Calculated formation energy, density and mean nearest-neighbour distance of crystals that contain scandium

The table lists formation energy, density and mean nearest-neighbour distance for 9 crystals that contain scandium, calculated with PET-MAD-S 1.6 in UPET. Unlike the other columns, mean atomic mass needs no calculation beyond the formula.

| crystal | structure | formation energy (eV/atom) | mean atomic mass (u) | density (g/cm³) | mean nearest-neighbour distance (Å) |
|---|---|---|---|---|---|
| Sc2InBN4 | P2/m | −1.044 | 34 | 4.38 | 1.760 |
| ScV2BrN2 | P-6m2 | −1.110 | 42 | 5.48 | 2.091 |
| Sc3Al2N5 | I4/mmm | −1.785 | 26 | 4.20 | 2.098 |
| Sc5Ga2N7 | R-3m | −1.639 | 33 | 5.12 | 2.194 |
| YSc4N5 | C2/m | −2.143 | 34 | 4.70 | 2.220 |
| ScTaP2 | P-6m2 | −1.172 | 72 | 6.90 | 2.560 |
| ScGaAu | P6_3mc | −0.812 | 104 | 9.34 | 2.679 |
| NaSc2AgTe2Se2 | P4/mmm | −1.187 | 79 | 5.45 | 2.881 |
| ScCd3Ag4 | Im-3m | −0.094 | 102 | 8.87 | 2.914 |

Crystals with a higher mean atomic mass mostly have a higher formation energy as well. An exception: NaSc2AgTe2Se2 has a higher mean atomic mass than Sc2InBN4 (79 u against 34 u), while its formation energy is lower (−1.187 eV/atom against −1.044 eV/atom). Among the 5 crystals that contain nitrogen, the mean formation energy is −1.544 eV/atom. Among the others it is −0.816 eV/atom.